The density of states near the Fermi level, surface energy and net spin moment per atom of 10 films with (100) faces were calculated with PBEsol in VASP 6.6.1 and are gathered in the table that follows.

```
crystal        crystal structure    film  DOS within 0.2 eV of the Fermi level (states/eV per atom)  surface energy (J/m²)  net moment per atom (μB)
FeCo8(100)                I4/mmm  14.8 Å                                                       1.11                  2.926                       1.7
Fe2Co5(100)                 C2/m  12.2 Å                                                       0.96                  2.718                       1.9
Fe2Ni(100)                  C2/m  18.4 Å                                                       0.95                  2.416                       1.9
FeNi(100)                   C2/m   8.1 Å                                                       1.00                  2.299                       1.7
Co2NiPt3(100)               C2/m   6.5 Å                                                       1.44                  2.097                       1.0
MnAs(100)                   Pnma  10.8 Å                                                       0.55                  2.064                       1.2
CaMn2Ge2(100)             I4/mmm   5.9 Å                                                       0.67                  1.609                       1.0
ThCo2As2(100)             P4/nmm   8.3 Å                                                       0.73                  1.456                       0.1
CoCuAg2(100)                Ama2   8.6 Å                                                       0.93                  1.250                       0.4
SrFe2O3(100)                Cmmm   7.7 Å                                                       0.59                  0.851                       1.0
```

On the whole, the density of states near the Fermi level follows the surface energy. Where the surface energy is higher, the density of states near the Fermi level is usually higher too. Compare Fe2Co5(100) with Co2NiPt3(100). The former has the higher surface energy, 2.718 J/m² against 2.097 J/m², but its density of states near the Fermi level is lower, 0.96 states/eV per atom against 1.44 states/eV per atom.